Each of the 14 crystals of space group C2 in the table has its density, mean nearest-neighbour distance and formation energy from a calculation with SevenNet-l3i5, run in SevenNet 0.13.0.

| crystal | density (g/cm³) | mean nearest-neighbour distance (Å) | formation energy (eV/atom) |
|---|---|---|---|
| Si3GeO8 | 2.555 | 1.6381 | -2.496 |
| ZrSi2O6 | 2.707 | 1.6700 | -2.902 |
| GeCO4 | 2.833 | 1.4696 | -1.297 |
| Si2TeS3 | 2.942 | 2.2149 | -0.468 |
| TiGe2O6 | 3.263 | 1.7641 | -2.086 |
| Ga2In3P5 | 4.405 | 2.4480 | -0.302 |
| ZnAl2Te2Se2 | 4.432 | 2.5140 | -0.648 |
| Zr2HfTiS2O6 | 4.570 | 2.0382 | -2.622 |
| Al3Ga2Sb5 | 4.592 | 2.6823 | -0.158 |
| PtSn3Se2S6 | 5.160 | 2.5239 | -0.351 |
| Ga3In2As5 | 5.186 | 2.5325 | -0.301 |
| TiNbSi2Ge2 | 6.163 | 2.6065 | -0.478 |
| In3Cu5O4 | 6.216 | 1.9654 | -0.453 |
| Hf2Ta3WC6 | 13.849 | 2.2187 | -0.662 |

Of all entries, Al3Ga2Sb5 shows the largest mean nearest-neighbour distance and GeCO4 the smallest mean nearest-neighbour distance. Crystals with a higher formation energy mostly have a larger mean nearest-neighbour distance as well. The tendency does not hold for Ga2In3P5 and TiNbSi2Ge2. The formation energy of Ga2In3P5 is higher (-0.302 eV/atom against -0.478 eV/atom), but its mean nearest-neighbour distance is smaller (2.4480 Å against 2.6065 Å). Another exception: GeCO4 has a higher formation energy than Zr2HfTiS2O6 (-1.297 eV/atom against -2.622 eV/atom), yet its mean nearest-neighbour distance is smaller, 1.4696 Å compared with 2.0382 Å.